# Worked example: density and volume per atom of crystals of space group Imm2

The density and volume per atom of 11 crystals of space group Imm2 appear in the table that follows. They come from calculations with PET-OMat-S, carried out in UPET 0.3.1. The mean atomic mass column is obtained from the formula alone, not from the computed results.

```
crystal      density (g/cm³)  volume per atom (Å³)  mean atomic mass (u)
Si7C3                    2.7                14.467                    23
Al4GaP4N                 2.8                18.623                    32
Mg3TeSeS                 3.1                27.860                    52
Al2Ga3N5                 4.9                11.302                    33
AlGa4Sb5                 5.1                30.061                    91
Sc2GeTe2Se2              5.1                26.796                    82
GeSn                     5.3                30.026                    96
TiTaAl8Co2               5.3                14.604                    47
B5Sb3As2                 5.7                16.558                    57
GeSn2Pb7                 7.3                39.931                   176
AlWN2                   10.3                 9.639                    60
```

Looking down the volume per atom column, the values run from 9.639 Å³ for AlWN2 up to 39.931 Å³ for GeSn2Pb7. The mean atomic mass and the volume per atom broadly rise together: the crystals with a higher mean atomic mass are, for the most part, those with a larger volume per atom. This does not hold for every pair. Although the mean atomic mass of AlWN2 (60 u) is higher than that of Al4GaP4N (32 u), the volume per atom of AlWN2 is smaller: 9.639 Å³ against 18.623 Å³. If we group together the 3 crystals that contain germanium, their volumes per atom average 32.251 Å³. The other crystals average 17.889 Å³.